## Ionisation energy, minimum direct gap and electron affinity for a set of films that contain germanium

Below are the ionisation energy, minimum direct gap and electron affinity of 9 films that contain germanium. All values come from r2SCAN+rVV10 calculations run in VASP 6.6.1. The crystal structures used here had been relaxed beforehand with PBE.

```
crystal          crystal structure              film  ionisation energy (eV)  minimum direct gap (eV)  electron affinity (eV)
SiGe3(10-10)                P6_3mc   3.5 Å, H-capped                     5.1                     1.91                   3.193
SiGe5(11-20)                  P3m1   8.1 Å, H-capped                     4.7                     1.47                   3.369
Ge3Sn(11-20)                   R3m   6.4 Å, H-capped                     4.8                     1.47                   3.653
GeSn(110)              zinc blende  11.0 Å, H-capped                     4.6                     0.62                   4.004
Ge2Sb2Te5(010)                  Cm            12.2 Å                     4.7                     0.65                   4.123
GeSnTeSe(11-20)                R3m            19.1 Å                     4.8                     0.62                   4.171
GeO2(0001)                  P3_121             9.6 Å                     8.7                     3.95                   4.833
Ge2N2O(110)                   Imm2            11.8 Å                     7.1                     2.24                   5.068
GeSnO4(010)                   Cmmm             6.6 Å                     8.1                     1.67                   6.434
```

On average, the minimum direct gap is 2.62 eV for the 3 crystals that contain oxygen and 1.12 eV for all others. Crystals with a higher ionisation energy tend to have a larger minimum direct gap as well, though not in every case. One exception is GeSnTeSe(11-20) compared with SiGe5(11-20): GeSnTeSe(11-20) has the higher ionisation energy of the two (4.8 eV against 4.7 eV), yet its minimum direct gap is smaller (0.62 eV against 1.47 eV).